# The c-axis Drude plasma energy and product of resistivity and mean free path of crystals of three elements

For 8 crystals of three elements, we calculated the c-axis Drude plasma energy and product of resistivity and mean free path with PBE, using SIESTA, and gathered the results in the table.

```
crystal,structure,c-axis Drude plasma energy (eV),resistivity × mean free path (×10⁻¹⁶ Ω m²)
ZrWN,P3m1,5.3,13.40
TaSiC2,P3m1,3.9,14.03
LiTiS2,P-3m1,1.7,14.78
WSiC2,P3m1,3.8,18.04
SrAlSi,P-6m2,3.3,18.80
CaCuO2,P4/mmm,0.6,18.93
SrCdSi,P-6m2,2.3,29.77
ZrWC,P3m1,1.5,49.42
```

Of all the crystals here, ZrWC has the largest product of resistivity and mean free path (49.42 ×10⁻¹⁶ Ω m²) and ZrWN the smallest (13.40 ×10⁻¹⁶ Ω m²). Look down the table and a trend appears: crystals whose c-axis Drude plasma energy is higher usually have a product of resistivity and mean free path that is smaller. The trend does not hold for SrAlSi and LiTiS2. With 3.3 eV against 1.7 eV, SrAlSi is the one whose c-axis Drude plasma energy is higher, but its product of resistivity and mean free path is larger (18.80 ×10⁻¹⁶ Ω m² against 14.78 ×10⁻¹⁶ Ω m²).